Calculations with PET-OMat-S in UPET provide the bulk modulus, elastic constant C11 and shear modulus of the 13 crystals that contain tantalum compiled below.

```json
[
  {"crystal": "Zr2Ta3N5 (I4/mmm)", "bulk modulus (GPa)": 269, "C11 (GPa)": 386.57, "shear modulus (GPa)": 79},
  {"crystal": "Ta2CuRu (P4mm)", "bulk modulus (GPa)": 206, "C11 (GPa)": 259.79, "shear modulus (GPa)": 74},
  {"crystal": "TaW2MoCN3 (P3m1)", "bulk modulus (GPa)": 347, "C11 (GPa)": 618.50, "shear modulus (GPa)": 220},
  {"crystal": "HfTaVC3 (P3m1)", "bulk modulus (GPa)": 267, "C11 (GPa)": 501.91, "shear modulus (GPa)": 184},
  {"crystal": "TaWSi2C4 (P3m1)", "bulk modulus (GPa)": 208, "C11 (GPa)": 344.65, "shear modulus (GPa)": 82},
  {"crystal": "Ta6VSiC4 (P-6m2)", "bulk modulus (GPa)": 239, "C11 (GPa)": 375.67, "shear modulus (GPa)": 94},
  {"crystal": "ZrTaW2Mo4 (R-3m)", "bulk modulus (GPa)": 227, "C11 (GPa)": 335.91, "shear modulus (GPa)": 84},
  {"crystal": "TaRe2 (CdI2 type)", "bulk modulus (GPa)": 285, "C11 (GPa)": 457.16, "shear modulus (GPa)": 120},
  {"crystal": "TiTaN2 (P-6)", "bulk modulus (GPa)": 257, "C11 (GPa)": 441.25, "shear modulus (GPa)": 153},
  {"crystal": "Ta2CrN3 (P-6)", "bulk modulus (GPa)": 275, "C11 (GPa)": 391.56, "shear modulus (GPa)": 117},
  {"crystal": "TaRuN2 (P-3m1)", "bulk modulus (GPa)": 279, "C11 (GPa)": 350.01, "shear modulus (GPa)": 99},
  {"crystal": "TaMoN2 (P-6)", "bulk modulus (GPa)": 323, "C11 (GPa)": 458.22, "shear modulus (GPa)": 124},
  {"crystal": "TaNbP2 (P-6)", "bulk modulus (GPa)": 140, "C11 (GPa)": 162.59, "shear modulus (GPa)": 27}
]
```

The elastic constant C11 ranges from 162.59 GPa for TaNbP2 to 618.50 GPa for TaW2MoCN3. In most cases, the shear modulus is higher where the elastic constant C11 is higher.

Zr2Ta3N5 and ZrTaW2Mo4 run counter to this trend. The elastic constant C11 is 386.57 GPa for Zr2Ta3N5 and 335.91 GPa for ZrTaW2Mo4, whereas the shear modulus is 79 GPa and 84 GPa, so that the shear modulus of Zr2Ta3N5 is lower despite its higher elastic constant C11. A mean elastic constant C11 of 470.88 GPa is found for the 3 crystals that contain molybdenum, against 367.12 GPa for the rest.